# Computed band gaps for crystals of three elements

Using G0W0@PBE in VASP, we calculated the band gaps of 12 crystals of three elements, and the results are collected in the table below. Each structure had first been relaxed with PBEsol, a separate method from that used for the calculations themselves. The mean atomic mass is given by the formula of each crystal, not by the calculations.

<table>
<tr><th>crystal</th><th>mean atomic mass (u)</th><th>band gap (eV)</th></tr>
<tr><td>Zn2CdTe3 (P3m1)</td><td>104</td><td>1.67</td></tr>
<tr><td>AlInAs2 (R3m)</td><td>73</td><td>1.30</td></tr>
<tr><td>LiSbSe2 (P3m1)</td><td>72</td><td>0.61</td></tr>
<tr><td>Al4SbAs3 (P3m1)</td><td>57</td><td>1.40</td></tr>
<tr><td>GaB3As4 (P-43m)</td><td>50</td><td>0.99</td></tr>
<tr><td>YGaN2 (R3m)</td><td>47</td><td>1.85</td></tr>
<tr><td>ZrNF (half-Heusler)</td><td>41</td><td>4.43</td></tr>
<tr><td>GaAlP2 (P3m1)</td><td>40</td><td>2.25</td></tr>
<tr><td>AlInO3 (R32)</td><td>38</td><td>4.26</td></tr>
<tr><td>Al5InP6 (Pmm2)</td><td>36</td><td>2.04</td></tr>
<tr><td>CaSeO4 (I4_1/a)</td><td>31</td><td>6.17</td></tr>
<tr><td>MgZnO2 (R3m)</td><td>30</td><td>3.37</td></tr>
</table>

Of all the crystals here, CaSeO4 has the largest band gap, at 6.17 eV, and LiSbSe2 the smallest band gap, at 0.61 eV. As a loose trend, the band gap is smaller in those crystals whose mean atomic mass is higher. The trend is not without exceptions. The mean atomic mass of Zn2CdTe3 is higher than that of GaB3As4, 104 u compared with 50 u, but the band gap of Zn2CdTe3 is larger: 1.67 eV against 0.99 eV. ZrNF and Al5InP6 break the pattern too: ZrNF has the higher mean atomic mass (41 u against 36 u), yet its band gap, at 4.43 eV, is larger than that of Al5InP6 (2.04 eV). If the table is split in two, the 3 crystals that contain oxygen average 4.60 eV in band gap, while the remaining ones average 1.84 eV.